For 9 crystals of space group P6_3/mmc that contain nitrogen, we calculated the Young's modulus and volume per atom with MACE-MPA-0, using MACE 0.3.16. The results are collected in the table below.

```json
[
  {"crystal": "CrMoN2", "Young's modulus (GPa)": 496.89, "volume per atom (Å³)": 9.32},
  {"crystal": "AlN", "Young's modulus (GPa)": 314.94, "volume per atom (Å³)": 9.88},
  {"crystal": "TiMo3N4", "Young's modulus (GPa)": 461.49, "volume per atom (Å³)": 9.98},
  {"crystal": "MgWN2", "Young's modulus (GPa)": 218.78, "volume per atom (Å³)": 10.04},
  {"crystal": "NbMoN2", "Young's modulus (GPa)": 477.14, "volume per atom (Å³)": 10.39},
  {"crystal": "V2InN", "Young's modulus (GPa)": 133.52, "volume per atom (Å³)": 12.90},
  {"crystal": "ScN", "Young's modulus (GPa)": 202.53, "volume per atom (Å³)": 13.38},
  {"crystal": "Zr2CrN", "Young's modulus (GPa)": 112.99, "volume per atom (Å³)": 16.01},
  {"crystal": "YN", "Young's modulus (GPa)": 128.21, "volume per atom (Å³)": 17.36}
]
```

At the top of the range in volume per atom sits YN with 17.36 Å³, and at the bottom CrMoN2 with 9.32 Å³. In most cases, the crystal with the larger volume per atom has the lower Young's modulus. An example that does not fit is NbMoN2, whose volume per atom (10.39 Å³) is larger than that of AlN (9.88 Å³), although its Young's modulus (477.14 GPa) is higher than that of AlN (314.94 GPa). For the 3 entries that contain molybdenum, the volume per atom averages 9.90 Å³. The remaining entries average 13.26 Å³. TiMo3N4 and MgWN2 have nearly the same volume per atom (9.98 Å³ and 10.04 Å³), but clearly different Young's modulus: 461.49 GPa against 218.78 GPa.